**Calculated density and mean nearest-neighbour distance across crystals of space group R3m**

The values of density and mean nearest-neighbour distance in the table come from AM05 calculations in SIESTA 5.4.2 on 10 crystals of space group R3m.

| crystal | density (g/cm³) | mean nearest-neighbour distance (Å) |
|---|---|---|
| SrHfO3 | 7.543 | 2.2029 |
| HgS | 7.425 | 2.5628 |
| MgPbTeSe | 6.562 | 2.9406 |
| Ti3VWC5 | 7.488 | 2.1259 |
| SiGe | 3.835 | 2.4053 |
| Al2GaInSb4 | 4.888 | 2.6889 |
| Mg2Zn3S5 | 3.175 | 2.3691 |
| ZnHgSe2 | 6.853 | 2.5019 |
| Mg3Zn4Se5S2 | 3.974 | 2.4592 |
| ZnCdO2 | 6.213 | 2.0230 |

Sorting by the density leaves the mean nearest-neighbour distance without any clear pattern. The mean density reaches 4.570 g/cm³ among the 3 crystals that contain magnesium and 6.321 g/cm³ among the rest.